What follows is a table of 12 films that contain lithium with their surface energy and ionisation energy, each value calculated with PBE in GPAW 26.7.0.

| crystal | crystal structure | film | surface energy (J/m²) | ionisation energy (eV) |
|---|---|---|---|---|
| LiI(10-10) | wurtzite | 7.9 Å | 0.107 | 6.598 |
| Li2ICl(11-20) | R-3m | 8.0 Å | 0.074 | 6.023 |
| NaLiAl2S4(11-20) | P3m1 | 5.8 Å | 0.173 | 5.816 |
| LiPbIO(010) | C2/m | 10.1 Å | 0.270 | 5.459 |
| Li2S(110) | antifluorite | 8.1 Å | 0.499 | 5.371 |
| LiMgH3(11-20) | R3c | 7.4 Å | 0.592 | 5.362 |
| LiScS2(11-20) | R-3m | 5.5 Å | 0.966 | 4.888 |
| NaLiSiH6(110) | F-43m | 7.5 Å | 0.326 | 4.623 |
| LiMgAs(110) | half-Heusler | 8.8 Å | 0.643 | 4.543 |
| LiH(110) | rock salt | 11.4 Å | 0.783 | 4.208 |
| Li3As(11-20) | P6/mmm | 6.8 Å | 0.554 | 3.944 |
| LiMgP(10-10) | P-62m | 11.3 Å | 0.852 | 3.761 |

The highest surface energy belongs to LiScS2(11-20) and the lowest surface energy belongs to Li2ICl(11-20), with values of 0.966 J/m² and 0.074 J/m². The surface energy tends to move opposite to the ionisation energy, in the sense that crystals whose ionisation energy is higher mostly have a lower surface energy. Not every pair fits, though. LiScS2(11-20) has an ionisation energy of 4.888 eV and Li3As(11-20) one of 3.944 eV, so LiScS2(11-20) is the one with the higher ionisation energy, and still its surface energy of 0.966 J/m² is higher than the 0.554 J/m² of Li3As(11-20). Averaged over the 3 crystals that contain iodine, the surface energy is 0.150 J/m², compared with 0.599 J/m² for the rest.